Work function and maximum atomic spin moment of films that contain manganese

What we had here were 8 films that contain manganese, and for each of them we calculated the work function and maximum atomic spin moment with PBE, using SIESTA. The structures we used had already been relaxed with PBEsol, a different method from the one used here.

```
crystal       crystal structure                     film  work function (eV)  max. spin moment of an atom (μB)
Mn3Sn(0001)            P6_3/mmc                    6.4 Å                 4.2                             2.605
Mn2Cu3(100)                C2/m                    3.7 Å                 3.8                             4.095
MgMnGe(001)                   –  13 Å, Mg at the surface                 3.0                             2.098
MnAl2Co(110)             P4/mmm                    7.9 Å                 4.5                             3.118
MnSb(11-20)           NiAs type                    4.0 Å                 4.4                             3.161
MnMo(010)                  Cmmm                   12.7 Å                 4.2                             2.261
Mn2ZnAl(110)             P4/mmm                    3.8 Å                 4.1                             3.382
Mn2CoNi(110)             P4/mmm                    4.0 Å                 4.4                             3.422
```

For maximum atomic spin moment, the range ran from 2.098 μB for MgMnGe(001) up to 4.095 μB for Mn2Cu3(100). Here work function did not follow maximum atomic spin moment in either direction in any clear way.